We report the calculated maximum atomic spin moment and band gap of 6 crystals that contain manganese. All values come from AM05+U runs in VASP. The crystal structures were relaxed beforehand with PBEsol.

```
crystal	max. spin moment of an atom (μB)	band gap (eV)
Ba2VMnO6 (P4/mmm)	3.618	0.0
Ba2MnFeO6 (P4/mmm)	3.743	0.0
Ba2MnCrO6 (P4/mmm)	3.342	0.0
MnPb4Te3S2 (C2/m)	4.545	0.2
MnAl2Te4 (Fmm2)	4.497	1.0
MnSe (rock salt)	4.466	1.5
```

In most cases, the maximum atomic spin moment is larger where the band gap is larger. MnSe departs from this trend: its band gap of 1.5 eV exceeds the 0.2 eV of MnPb4Te3S2, yet its maximum atomic spin moment of 4.466 μB is smaller than the 4.545 μB of MnPb4Te3S2. A mean band gap of 0.0 eV is found for the 3 crystals that contain oxygen, against 0.9 eV for all others.